For 10 crystals that contain cadmium, the table gives the mean nearest-neighbour distance and density that SIESTA 5.4.2 yields at the PBE level. The formula alone fixes the mean atomic mass, so the calculations do not affect it.

| crystal | structure | mean atomic mass (u) | mean nearest-neighbour distance (Å) | density (g/cm³) |
|---|---|---|---|---|
| TlCdAg2 | Pmm2 | 133.1 | 3.009 | 10.4 |
| CdSn2Te3 | P-3m1 | 122.1 | 3.153 | 6.3 |
| Cd6SnTe6Se | Cm | 117.0 | 2.960 | 6.7 |
| Cd3BiAs2N | P-6m2 | 101.4 | 2.506 | 6.1 |
| Cs2Y2Cd2TeSe5 | Amm2 | 99.2 | 2.902 | 4.8 |
| RbCd4As3 | R-3m | 95.0 | 2.829 | 5.6 |
| CdCu | Fd-3m | 88.0 | 2.758 | 9.0 |
| Rb2HfCdS4 | P-6m2 | 73.8 | 2.657 | 3.8 |
| ZnCd5O6 | P2/m | 60.3 | 2.312 | 7.7 |
| MgCdS2 | R3m | 50.2 | 2.506 | 3.3 |

The table places CdSn2Te3 at the top in mean nearest-neighbour distance, with 3.153 Å, and ZnCd5O6 at the bottom, with 2.312 Å. Crystals with a larger mean nearest-neighbour distance mostly have a higher mean atomic mass as well. CdCu and Cd3BiAs2N run against this tendency: CdCu has the larger mean nearest-neighbour distance of the two (2.758 Å against 2.506 Å), yet its mean atomic mass, 88.0 u, is lower than that of Cd3BiAs2N, 101.4 u.